## Minimum direct gaps in a set of crystals that contain sulfur

The minimum direct gaps tabulated here were calculated for 13 crystals that contain sulfur. The calculations used PBE0@PBE and were run in GPAW. Note on method: the structures were relaxed with PBE ahead of, and independently of, the calculations reported here. Mean atomic masses are included for reference. They are fixed by the composition and do not come from the calculations.

```
crystal     structure  minimum direct gap (eV)  mean atomic mass (u)
Zn3CdS4          P3m1                     3.18                  54.6
Mg2SO          P4/mmm                     5.12                  24.2
SiGe2PbS5          Cm                     2.43                  60.1
Na2ZnS2        P2_1/c                     4.04                  35.1
MgHg3SeS3          Pm                     1.51                 100.2
CdHgS2            R3m                     1.59                  94.3
Ge2SnS3            Cm                     2.09                  60.0
Zr3HfS8         P-4m2                     2.63                  59.1
Pb5SeS4          C2/m                     1.44                 124.3
K2Hg3Ge2S8         C2                     3.72                  72.1
Pb6Te3Se2S         C2                     1.56                 151.3
Zn2BeSeS2        P3m1                     3.62                  47.1
Ge2CSO             Cc                     3.30                  41.1
```

Taken as a whole, the table suggests that a lower mean atomic mass usually accompanies a larger minimum direct gap. One departure from the trend involves K2Hg3Ge2S8 and Zn3CdS4. The minimum direct gap is 3.72 eV for K2Hg3Ge2S8 and 3.18 eV for Zn3CdS4, whereas the mean atomic mass is 72.1 u and 54.6 u respectively, so the mean atomic mass of K2Hg3Ge2S8 is higher despite its larger minimum direct gap. A near match in minimum direct gap, 1.59 eV for CdHgS2 and 1.56 eV for Pb6Te3Se2S, does not carry over to the mean atomic mass, which is 94.3 u and 151.3 u respectively.